### Crystals that contain lead: calculated maximum atomic spin moment, volume per atom and density

The following table summarises maximum atomic spin moment, volume per atom and density for 6 crystals that contain lead. The values were computed in the unnamed code at the PBEsol level. Mean atomic masses were determined from the formulae and are not outputs of the calculations.

| crystal | structure | max. spin moment of an atom (μB) | mean atomic mass (u) | volume per atom (Å³) | density (g/cm³) |
|---|---|---|---|---|---|
| V3PbO8 | Cmmm | 0.6 | 40.67 | 10.81 | 6.25 |
| CuPbF6 | P-1 | 0.8 | 48.09 | 14.75 | 5.42 |
| VPbB2O6 | R-3 | 0.8 | 37.58 | 11.06 | 5.64 |
| Ca3Ce3CdPb | R-3m | 0.8 | 107.53 | 28.73 | 6.21 |
| Sr2RuPbO6 | I4/m | 1.2 | 57.95 | 13.73 | 7.01 |
| TaFePb2O6 | I4/m | 3.9 | 74.72 | 12.63 | 9.82 |

For Ca3Ce3CdPb, a volume per atom of 28.73 Å³ is obtained, the largest in the table. The smallest, 10.81 Å³, is obtained for V3PbO8. The mean atomic mass and the volume per atom tend to rise together, with a higher mean atomic mass usually accompanied by a larger volume per atom. An exception is seen for TaFePb2O6 and CuPbF6: TaFePb2O6 has the higher mean atomic mass of the two (74.72 u against 48.09 u), yet its volume per atom is smaller (12.63 Å³ against 14.75 Å³).